Table of electron affinity, band gap and ionisation energy for films with (001) faces that contain oxygen

Listed here are the electron affinity, band gap and ionisation energy of 12 films with (001) faces that contain oxygen. All values were obtained from LDA calculations run in SIESTA. Prior to these calculations, the geometries were relaxed using another method, PBE.

```
crystal        crystal structure    film  electron affinity (eV)  band gap (eV)  ionisation energy (eV)
GeO2(001)                 rutile   5.8 Å                    6.25          2.016                   8.264
HfO2(001)                 P2_1/c   7.9 Å                    3.30          4.097                   7.401
YNbO4(001)                  P2/c   8.0 Å                    3.90          3.461                   7.360
SrMoO4(001)               I4_1/a  12.2 Å                    3.70          3.478                   7.174
Ga2Ge2O7(001)               C2/c   4.6 Å                    4.51          2.568                   7.079
Al4SiO8(001)                C2/m   7.4 Å                    4.66          2.231                   6.895
NbNO(001)                 P2_1/c   5.1 Å                    5.14          1.457                   6.595
HfCdO3(001)                 C2/m   7.1 Å                    3.89          2.662                   6.552
ScAlO3(001)                 Pnma   5.0 Å                    3.03          3.221                   6.251
CaSnO3(001)                 Pnma   8.4 Å                    5.02          1.133                   6.149
ZrSO(001)                  P2_13   5.7 Å                    3.49          2.198                   5.689
FeSiO3(001)                 C2/c   5.0 Å                    5.20          0.300                   5.504
```

Where a crystal has a larger band gap than another, its electron affinity is in most cases smaller. An exception is found for YNbO4(001) and ZrSO(001): YNbO4(001) has the larger band gap of the two (3.461 eV against 2.198 eV), yet its electron affinity is larger (3.90 eV against 3.49 eV). In terms of band gap, HfO2(001) comes out on top with 4.097 eV, and FeSiO3(001) at the bottom with 0.300 eV.